Here the calculated band gaps are shown for 16 crystals that contain gallium. The values come from HSE06 calculations carried out in VASP 6.6.1. Before these calculations, the structures had been relaxed with a different method, PBE. Unlike the other columns, the mean atomic mass needs no calculation, since it is fixed by the formula alone.

```
crystal,structure,band gap (eV),mean atomic mass (u)
GaInSb2,P3m1,0.0,107.02
GaAlSb2,F-43m,0.9,85.06
Sc2AlGaSb4,P4/mmm,0.0,84.21
Ga2In3Sb2P3,Cm,0.2,82.03
AlGaIn2As4,Pmm2,0.8,78.25
Ga2SbP,P3m1,0.0,73.05
CeGa2PbO6,R32,1.4,58.28
Al2GaAs3,Cmc2_1,2.0,58.08
LaGaO3,R-3c,5.1,51.33
Al2GaInAsP3,Ima2,2.0,50.79
CaGaGeH,P3m1,1.0,45.86
Y3Sc2GaN6,P3m1,1.3,42.53
GaInB2N4,P-42m,3.1,32.77
GaAlN2,R3m,3.8,31.18
ScAl2Ga2N5,Cm,3.4,30.84
MgGa2SiO6,P-6m2,1.8,28.78
```

The mean atomic mass mostly runs against the band gap, so that a larger band gap tends to come with a lower mean atomic mass. MgGa2SiO6 and LaGaO3 are one counterexample. The band gap of LaGaO3 (5.1 eV) is larger than that of MgGa2SiO6 (1.8 eV), but the mean atomic mass of LaGaO3 (51.33 u) is higher than that of MgGa2SiO6 (28.78 u). Among the crystals, 5 contain antimony. Their mean band gap is 0.2 eV, compared with 2.3 eV for the remaining ones.